# Change in volume per atom and substitution energy in a set of zinc-doped crystals

Below are 7 zinc-doped crystals. Their change in volume per atom and substitution energy come from PBEsol calculations carried out in the unnamed plane-wave code.

| crystal | crystal structure | defect | change in volume (%) | substitution energy (eV) |
|---|---|---|---|---|
| ZrO2 | P2_1/c | Zn-doped, cell of 24 atoms | -0.12 | 10.54 |
| TiO2 | I4_1/amd | Zn-doped, cell of 30 atoms | 0.90 | 9.26 |
| MoN | P6_3/mmc | Zn-doped, cell of 32 atoms | 0.13 | 1.62 |
| WSi2 | I4/mmm | Zn-doped, cell of 48 atoms | 0.20 | 0.99 |
| InAgS2 | I-42d | Zn-doped, cell of 32 atoms | -1.99 | 0.50 |
| Ta2GaC | P6_3/mmc | Zn-doped, cell of 32 atoms | 0.06 | 0.48 |
| CoAg | R-3m | Zn-doped, cell of 32 atoms | 0.70 | -1.06 |

In this table, the change in volume per atom and the substitution energy show no clear relation. Among these crystals, Zn-doped CoAg has the lowest substitution energy, -1.06 eV, while that of Zn-doped ZrO2 is highest, 10.54 eV.

All defects here carry no charge. Their energies assume that atoms are exchanged with the pure elements.